## Results for crystals of space group F-43m: net spin moments per atom

The following table gives 6 crystals of space group F-43m together with their net spin moments per atom, as obtained from WC calculations run in GPAW 26.7.0. Before these calculations, the structures had been relaxed with another method, PBE. Unlike the other columns, the mean atomic mass needs no calculation of this kind, since it is fixed by the formula.

| crystal | net moment per atom (μB) | mean atomic mass (u) |
|---|---|---|
| FeCoAgPb | 1.08 | 107.46 |
| FeCoCuPb | 1.01 | 96.38 |
| V4AlTe8 | 0.50 | 96.27 |
| TiCo4W | 0.01 | 77.91 |
| V4AlSe8 | 0.37 | 66.35 |
| V4AlS8 | 0.33 | 37.48 |

A larger net spin moment per atom and a higher mean atomic mass tend to go together in these crystals, even if not every crystal fits the pattern. V4AlSe8 and TiCo4W are an example that does not fit. Although the net spin moment per atom of V4AlSe8 is larger (0.37 μB, versus 0.01 μB for TiCo4W), its mean atomic mass is lower (66.35 u, versus 77.91 u). FeCoAgPb stands out with the largest net spin moment per atom in the table (1.08 μB), while the smallest net spin moment per atom belongs to TiCo4W (0.01 μB).